We calculated the mean nearest-neighbour distance and effective electron mass of 15 crystals that contain oxygen with PBEsol, using VASP, and collected the results in the table.

```
crystal               mean nearest-neighbour distance (Å)  electron mass (mₑ)
Ta4Nb2O15 (Cm)                                      1.932               1.787
Sc2InBiO6 (Cm)                                      2.099               1.456
LuYTa2O8 (C2)                                       1.963               1.449
Lu4Ti3O12 (R-3)                                     1.986               1.336
LuTa3O9 (P2_1/m)                                    1.957               0.993
La4S3O3 (P2/m)                                      2.545               0.753
LaZrNO2 (I2_12_12_1)                                2.176               0.639
AgAsO2 (C2/m)                                       1.911               0.589
TaPb2BiO6 (Pmm2)                                    2.083               0.537
YGaO3 (R3c)                                         2.002               0.454
AlHO2 (Pnma)                                        1.368               0.392
InAsO4 (P3_121)                                     1.768               0.371
MgZnAs2O7 (C2)                                      1.767               0.337
Mg3CdO4 (C2/m)                                      2.115               0.283
MgZnCd2S2O2 (Amm2)                                  2.121               0.163
```

In this table, mean nearest-neighbour distance and effective electron mass show no clear relation. For Sc2InBiO6 the mean nearest-neighbour distance is 2.099 Å and the effective electron mass 1.456 mₑ. For Mg3CdO4 these are 2.115 Å and 0.283 mₑ: nearly the same mean nearest-neighbour distance, clearly different effective electron mass.